## Effective electron mass and band gap computed for crystals that contain nitrogen

6 crystals that contain nitrogen were calculated with HSE06 in VASP. The table gives their effective electron mass and band gap. The crystal structures had been relaxed with PBEsol before these calculations. Unlike the other columns, mean atomic mass follows directly from the formula.

```
crystal  structure  electron mass (mₑ)  band gap (eV)  mean atomic mass (u)
ScBN2         P3m1                 1.0            3.2                 20.95
MgTiN2       I-42d                 0.8            3.4                 25.05
GaBN2         P3m1                 0.4            4.8                 27.14
TiZnN2       I-42d                 0.7            2.7                 35.32
InBN2         P3m1                 0.2            1.9                 38.41
TiCdN2       I-42d                 0.6            2.8                 47.07
```

The effective electron mass ranges from 0.2 mₑ for InBN2 to 1.0 mₑ for ScBN2. A larger effective electron mass tends to go with a lower mean atomic mass in this set. The trend breaks for TiZnN2 and GaBN2. Although the effective electron mass of TiZnN2 is larger, at 0.7 mₑ against 0.4 mₑ, its mean atomic mass of 35.32 u is higher than the 27.14 u of GaBN2.